# Values of mean nearest-neighbour distance, band gap and density across crystals of space group Pm

For this entry we calculated the mean nearest-neighbour distance, band gap and density of 14 crystals of space group Pm, using LDA as implemented in VASP.

| crystal | mean nearest-neighbour distance (Å) | band gap (eV) | density (g/cm³) |
|---|---|---|---|
| Ta2W3C2N3 | 2.181 | 0.000 | 15.8 |
| Mn3Re3Sn2 | 2.512 | 0.000 | 14.1 |
| Zr2Ni2SiGe3 | 2.448 | 0.000 | 7.6 |
| Hf3Ge3N8 | 1.892 | 1.521 | 7.4 |
| CoNi3Si3Ge | 2.255 | 0.000 | 6.9 |
| ScBiSb2Te6 | 2.934 | 0.343 | 6.8 |
| AlGa2SbN4 | 1.932 | 0.000 | 5.9 |
| Cd4TeSe2S | 2.581 | 0.298 | 5.7 |
| Zn8Cd2TeSe4S5 | 2.361 | 0.855 | 5.2 |
| GaIn5P6 | 2.461 | 0.616 | 4.8 |
| AlGaAsP | 2.367 | 1.237 | 4.0 |
| Mg3Cd5S8 | 2.452 | 1.644 | 4.0 |
| Mg3Zn2Cd3S8 | 2.374 | 1.824 | 3.8 |
| YAlGa2P4 | 2.370 | 0.815 | 3.6 |

Averaged over the 4 crystals that contain cadmium, the band gap is 1.155 eV, compared with 0.453 eV for the remaining ones. Crystals with a higher density tend to have a smaller band gap, though this is a tendency and not a strict rule. An exception to watch for is Hf3Ge3N8. Its density of 7.4 g/cm³ is above the 5.7 g/cm³ of Cd4TeSe2S, and still its band gap (1.521 eV) is larger than that of Cd4TeSe2S (0.298 eV). Mg3Cd5S8 and YAlGa2P4 are another exception: Mg3Cd5S8 has the higher density (4.0 g/cm³ against 3.6 g/cm³), yet its band gap is larger (1.644 eV against 0.815 eV).